# Crystals of space group I4/mmm that contain selenium and their calculated Poisson's ratio, longitudinal speed of sound and transverse speed of sound

Using UPET with PET-OMAD-S, the Poisson's ratio, longitudinal speed of sound and transverse speed of sound were calculated for 11 crystals of space group I4/mmm that contain selenium, and the results are collected below.

```
crystal     Poisson's ratio  longitudinal speed of sound (km/s)  transverse speed of sound (km/s)
Mg4Te2SeS            0.2472                                 4.8                               2.8
Ba2HfSe4             0.2942                                 3.7                               2.0
Sn5Te4Se             0.2978                                 3.4                               1.8
Sn2Pb2Se3S           0.3028                                 3.4                               1.8
Sn4PbSe5             0.3085                                 3.4                               1.8
KCu2Se2              0.3104                                 3.4                               1.8
TlCu2Se2             0.3261                                 2.9                               1.5
SrCu2Se2             0.3281                                 3.9                               1.9
Hg5Te4Se             0.3584                                 2.7                               1.3
AgTeSe2              0.3607                                 3.6                               1.7
Te5Se3               0.3924                                 3.5                               1.5
```

The Poisson's ratio ranges from 0.2472 for Mg4Te2SeS to 0.3924 for Te5Se3. As a rule, though not without exception, the crystals with a higher Poisson's ratio show a lower transverse speed of sound. The tendency does not hold for SrCu2Se2 and Sn5Te4Se. Although SrCu2Se2 has a higher Poisson's ratio (0.3281, against 0.2978 for Sn5Te4Se), its transverse speed of sound of 1.9 km/s is higher than the 1.8 km/s of Sn5Te4Se.